This table lists the net spin moments per atom of 9 crystals that contain chromium, calculated with r2SCAN in VASP 6.6.1. Prior to these calculations, all structures had been relaxed using PBE+U. Mean atomic masses are included for reference. They follow from the formula of each crystal.

| crystal | structure | net moment per atom (μB) | mean atomic mass (u) |
|---|---|---|---|
| CrRh2BiO6 | R3 | 0.30 | 56.3 |
| SrCrI6O18 | R3 | 0.08 | 45.7 |
| RbCrTe2O8 | P321 | 0.00 | 43.4 |
| SrCr2TlF11 | I4/m | 0.40 | 40.3 |
| CrCdCuF6 | P-31c | 0.33 | 38.0 |
| Sr3CaCr4O12 | Pm | 0.00 | 35.1 |
| LiCrCdF6 | P-31c | 0.33 | 31.7 |
| Na2CrGe3O9 | P1 | 0.13 | 30.7 |
| CrFe2F9 | P-3m1 | 0.00 | 27.9 |

For the 5 crystals that contain oxygen, the net spin moment per atom averages 0.10 μB. The other crystals average 0.27 μB. These data do not suggest a clear dependence of the net spin moment per atom on the mean atomic mass.